For 8 sheets that contain selenium, we calculated the ionisation energy and effective electron mass with LDA as implemented in GPAW. All structures were first relaxed with rev-vdW-DF2, a method other than the one used here.

| crystal | form | ionisation energy (eV) | electron mass (mₑ) |
|---|---|---|---|
| Sn2SeS | 2 layers | 4.59 | 0.2 |
| SnSe | 2 layers | 4.61 | 0.1 |
| Ge4TeSeS2 | single layer | 4.75 | 0.2 |
| GeSe | single layer | 4.79 | 0.3 |
| Ge2SeS | 2 layers | 4.91 | 0.2 |
| WTeSe | single layer | 4.93 | 0.4 |
| GeSnSeS | single layer | 5.04 | 0.5 |
| PtSnSe4 | 2 layers | 5.67 | 0.5 |

Of all crystals listed, PtSnSe4 has the highest ionisation energy (5.67 eV), while Sn2SeS has the lowest ionisation energy (4.59 eV). In most cases, the crystals with the larger effective electron mass also have the higher ionisation energy. A departure from this pattern appears for Sn2SeS and SnSe. The effective electron mass is larger for Sn2SeS (0.2 mₑ) than for SnSe (0.1 mₑ), yet the ionisation energy is lower for Sn2SeS (4.59 eV) than for SnSe (4.61 eV).